Band gap, ionisation energy and electron affinity of films with (001) faces

Listed here are 7 films with (001) faces with their band gap, ionisation energy and electron affinity, calculated at the r2SCAN+rVV10 level using VASP. The geometry of each crystal comes from a prior relaxation with r2SCAN.

```
crystal       crystal structure             film  band gap (eV)  ionisation energy (eV)  electron affinity (eV)
SiO2(001)                rutile            4.0 Å            2.8                   7.271                    4.51
PbF2(001)                  Pnma           15.3 Å            4.8                   6.571                    1.74
MgSiO3(001)                C2/c            7.4 Å            3.8                   6.181                    2.42
AgCl(001)             rock salt            5.4 Å            1.8                   6.024                    4.19
Si(001)                 diamond  4.1 Å, H-capped            2.5                   5.859                    3.36
KHgS(001)                  C2/m           14.2 Å            1.3                   3.227                    1.90
Sc2AlN3(001)             I4/mmm           19.6 Å            0.5                   3.223                    2.72
```

At 4.8 eV, the band gap of PbF2(001) is the largest in the set. The smallest band gap belongs to Sc2AlN3(001), with 0.5 eV. The table shows a general trend of larger band gaps in crystals with higher ionisation energies. Compared with PbF2(001), SiO2(001) has a higher ionisation energy, 7.271 eV against 6.571 eV. Its band gap, however, is smaller: 2.8 eV for SiO2(001) and 4.8 eV for PbF2(001).